The table lists the shear modulus, mean nearest-neighbour distance and longitudinal speed of sound of 9 crystals of space group P-3m1. All values were calculated with EAM in LAMMPS.

\begin{tabular}{lrrr}
\hline
crystal & shear modulus (GPa) & mean nearest-neighbour distance (Å) & longitudinal speed of sound (km/s) \\
\hline
Fe3Co2Pt & 80.36 & 2.4397 & 5.383 \\
Co3Ni2Ag & 46.91 & 2.5124 & 4.748 \\
Co2Ni9Pt & 77.47 & 2.4811 & 5.294 \\
Ag5Pt & 36.83 & 2.8198 & 3.677 \\
CoCu5 & 51.90 & 2.5384 & 4.797 \\
NiCu2Ag & 29.90 & 2.5610 & 4.131 \\
Au5Mo & 25.37 & 2.7715 & 3.304 \\
AuMo2 & 78.72 & 2.7441 & 4.891 \\
Co3Pt2 & 62.59 & 2.5334 & 4.541 \\
\hline
\end{tabular}

The longitudinal speed of sound ranges from 3.304 km/s for Au5Mo to 5.383 km/s for Fe3Co2Pt. The shear modulus and the longitudinal speed of sound tend to rise together. There may be exceptions. Compare Ag5Pt with NiCu2Ag. Ag5Pt has a shear modulus of 36.83 GPa, NiCu2Ag one of 29.90 GPa. Still, Ag5Pt has a lower longitudinal speed of sound, with 3.677 km/s against 4.131 km/s. Take the 5 crystals that contain cobalt. Their longitudinal speeds of sound average 4.953 km/s. The remaining crystals average 4.001 km/s.